## Calculated minimum direct gap and electron affinity for films with (11-20) faces

For 11 films with (11-20) faces, minimum direct gap and electron affinity were calculated with LAK using VASP 6.6.1. The results are given below. The geometries are those obtained from an earlier relaxation with PBEsol.

```
crystal         crystal structure                    film  minimum direct gap (eV)  electron affinity (eV)
Cs2BrCl(11-20)               R-3m                  10.0 Å                    4.550                    1.14
AlN(11-20)               wurtzite                   9.3 Å                    3.553                    2.57
CaMgTe2(11-20)               P3m1                   4.7 Å                    3.131                    2.76
Si3Sn(11-20)                 P3m1         6.0 Å, H-capped                    2.830                    2.77
AlInP2(11-20)                 R3m                   8.0 Å                    2.263                    3.93
Cd2SeS(11-20)                P3m1                  10.5 Å                    2.215                    4.02
SiGe3(11-20)                 P3m1        11.9 Å, H-capped                    1.710                    3.17
YHSe(11-20)                 P-6m2                   3.8 Å                    1.536                    4.45
ScAlN2(11-20)                   –  8 Å, Al at the surface                    1.328                    2.67
ScTlSe2(11-20)               R-3m                   5.9 Å                    1.187                    3.69
InAgO2(11-20)                R-3m                   9.9 Å                    0.909                    4.36
```

Of all entries, YHSe(11-20) has the largest electron affinity, 4.45 eV, and Cs2BrCl(11-20) the smallest, 1.14 eV. On the whole, electron affinity decreases as minimum direct gap increases. Entries with a larger minimum direct gap mostly show a smaller electron affinity. Compare AlInP2(11-20) (minimum direct gap 2.263 eV, electron affinity 3.93 eV) with ScAlN2(11-20) (minimum direct gap 1.328 eV, electron affinity 2.67 eV). Here the crystal with the larger minimum direct gap has the larger electron affinity. For the subset of 3 crystals that contain selenium, the average electron affinity is 4.05 eV. The complementary subset averages 2.92 eV.